# Density and volume per atom of crystals of space group R3 that contain oxygen

For 13 crystals of space group R3 that contain oxygen, the density and volume per atom were calculated with MACE-MPA-0+D3(BJ) in MACE, and the results are collected in the table. The mean atomic mass requires no calculation beyond the formula, so it is not a computed result.

| crystal | mean atomic mass (u) | density (g/cm³) | volume per atom (Å³) |
|---|---|---|---|
| ZnCdSi2O6 | 33.0 | 5.5 | 9.905 |
| MgZnSiSnO6 | 33.2 | 5.4 | 10.282 |
| ScGa3O6 | 35.0 | 5.7 | 10.284 |
| Li2TaVO6 | 34.2 | 5.3 | 10.619 |
| Li4TaNb3O12 | 34.0 | 5.3 | 10.722 |
| Li2HfTeO6 | 41.6 | 6.4 | 10.767 |
| GdGa3O6 | 46.2 | 7.1 | 10.888 |
| Li2ZrTeO6 | 32.9 | 5.0 | 10.979 |
| Al3In3WO12 | 42.2 | 6.3 | 11.087 |
| Ca2TiSnO6 | 34.3 | 4.4 | 12.888 |
| NaZr2BiO6 | 51.0 | 6.1 | 13.894 |
| HfPbBi2O6 | 90.0 | 9.5 | 15.708 |
| BaCe2SnO6 | 63.2 | 6.1 | 17.108 |

Crystals with a larger volume per atom tend to have a higher mean atomic mass as well. The trend does not hold everywhere. Compared with ScGa3O6, Li2ZrTeO6 has a larger volume per atom (10.979 Å³ against 10.284 Å³), but its mean atomic mass is lower (32.9 u against 35.0 u). Ca2TiSnO6 and GdGa3O6 also go against the trend. Ca2TiSnO6 has the larger volume per atom of the two, 12.888 Å³ against 10.888 Å³, and still its mean atomic mass is lower, with 34.3 u for Ca2TiSnO6 and 46.2 u for GdGa3O6. The volume per atom ranges from 9.905 Å³ for ZnCdSi2O6 to 17.108 Å³ for BaCe2SnO6.